We ran PBEsol in SIESTA 5.4.2 on 12 crystals that contain molybdenum. What came out is the Fermi velocities you see in the table. The structures weren't relaxed with the same method. That was done beforehand with r2SCAN. Don't count the mean atomic mass as a result. It comes from the formula alone.

```
crystal  structure  mean atomic mass (u)  mean Fermi velocity (×10⁵ m/s)
TiMoN2       P-3m1                    43                           3.316
TiMoSiC        R3m                    46                           3.406
MoP      rock salt                    63                           3.772
VMoN2        P-6m2                    44                           4.342
CrMoN2       P-3m1                    44                           4.432
VMoB2         Amm2                    42                           4.476
TiMoCN         R3m                    42                           5.236
MoP      NiAs type                    63                           5.815
MoP        WC type                    63                           6.077
AlMoN2       P-3m1                    38                           6.217
ZrMoC2      P4/mmm                    53                           6.217
WMo3          P2/m                   118                           7.100
```

The Fermi velocity runs from 3.316 ×10⁵ m/s for TiMoN2 up to 7.100 ×10⁵ m/s for WMo3. Sort by the mean atomic mass and look at the Fermi velocity. It jumps around. No clear relation. Mean Fermi velocity: 3.986 ×10⁵ m/s for the 3 crystals that contain titanium, 5.383 ×10⁵ m/s for the others.